Table of formation energy and density of states near the Fermi level for crystals that contain phosphorus

For 7 crystals that contain phosphorus, the formation energy and density of states near the Fermi level were computed with MS1 using VASP 6.6.1, and the results are given in the table.

| crystal | structure | formation energy (eV/atom) | DOS within 0.2 eV of the Fermi level (states/eV per atom) |
|---|---|---|---|
| MoP | rock salt | 0.1992 | 1.20 |
| SiSnP2 | I-42d | 0.0962 | 0.08 |
| MoP2 | C2/m | −0.4254 | 0.20 |
| MoP2 | Cmc2_1 | −0.4675 | 0.16 |
| MoP | Pnma | −0.4893 | 0.43 |
| MoP | NiAs type | −0.4998 | 0.41 |
| MoP | WC type | −0.5538 | 0.37 |

At 1.20 states/eV per atom, MoP (rock salt) has the highest density of states near the Fermi level in the table, and SiSnP2, at 0.08 states/eV per atom, has the lowest. No clear relation between the density of states near the Fermi level and the formation energy is apparent in this table.